Density and elastic constant C11 across crystals of space group R-3m

For 16 crystals of space group R-3m, we calculated the density and elastic constant C11 with SevenNet-l3i5 in SevenNet 0.13.0, and the results are gathered in the table below.

```
crystal     density (g/cm³)  C11 (GPa)
Li4Mg2SnPb             4.35       58.2
Ga4C                   4.93       58.7
TiSn3S8                3.89       67.3
RbBiF4                 5.43       73.3
Al2AsP                 3.84      133.1
Co3Cu3Sn2              9.26      240.3
Hf5Al2C3              10.19      254.3
Ta2Al3Co               9.44      257.4
Mn3Ni3Ge2              8.80      279.3
Nb3N2                  8.02      281.0
Hf8C5                 12.24      293.4
NbCrN2                 7.41      319.1
Co2Ni2Pd               9.61      321.9
CoNi6Pt               10.99      325.0
Ta8C5                 14.48      352.6
ZnSiN2                 5.68      533.1
```

Ta8C5 has the highest density of the table, 14.48 g/cm³. At the other end is Al2AsP, with 3.84 g/cm³. There is a general tendency for the elastic constant C11 to be higher in crystals whose density is higher. Compare Hf5Al2C3 with ZnSiN2. Although the density of Hf5Al2C3 (10.19 g/cm³) is higher than that of ZnSiN2 (5.68 g/cm³), the elastic constant C11 of Hf5Al2C3 (254.3 GPa) is lower than that of ZnSiN2 (533.1 GPa). Ta2Al3Co and NbCrN2 form a further exception. The density of Ta2Al3Co is higher (9.44 g/cm³ against 7.41 g/cm³ for NbCrN2), while the elastic constant C11 of Ta2Al3Co is lower, with 257.4 GPa against 319.1 GPa. The mean density is 10.46 g/cm³ among the 4 crystals that contain carbon and 7.23 g/cm³ among the rest.